### Computed maximum zone-centre phonon frequency without LO shift and elastic constant C11 for crystals that contain mercury

The table lists the maximum zone-centre phonon frequency without LO shift and elastic constant C11 of 9 crystals that contain mercury, all calculated with Stillinger-Weber in LAMMPS.

| crystal | structure | max. phonon at Γ, no LO shift (cm⁻¹) | C11 (GPa) |
|---|---|---|---|
| CdHg5Te6 | P31m | 186.6 | 64 |
| Hg2TeSe | P-4m2 | 205.3 | 69 |
| Cd5HgTeSe5 | P3m1 | 254.2 | 85 |
| ZnHg7Te5Se3 | R3m | 265.8 | 72 |
| Hg5TeSe2S2 | R3m | 335.9 | 77 |
| Hg5TeSe2S2 | I-4m2 | 339.2 | 77 |
| Hg3SeS2 | P3m1 | 343.9 | 94 |
| Zn2HgTe2S | P3m1 | 402.4 | 104 |
| Zn4Hg4SeS7 | P3m1 | 448.4 | 122 |

Among these crystals, Zn4Hg4SeS7 has the highest maximum zone-centre phonon frequency without LO shift, at 448.4 cm⁻¹, while CdHg5Te6 has the lowest, at 186.6 cm⁻¹. In general, a higher maximum zone-centre phonon frequency without LO shift goes with a higher elastic constant C11 in this table.

Compare Hg5TeSe2S2 (R3m) and Cd5HgTeSe5. Although the maximum zone-centre phonon frequency without LO shift of Hg5TeSe2S2 (R3m) is higher (335.9 cm⁻¹ against 254.2 cm⁻¹), its elastic constant C11 (77 GPa) is lower than the 85 GPa of Cd5HgTeSe5. Of the entries, 5 contain sulfur, and their mean maximum zone-centre phonon frequency without LO shift is 374.0 cm⁻¹, compared with 228.0 cm⁻¹ for the remaining crystals.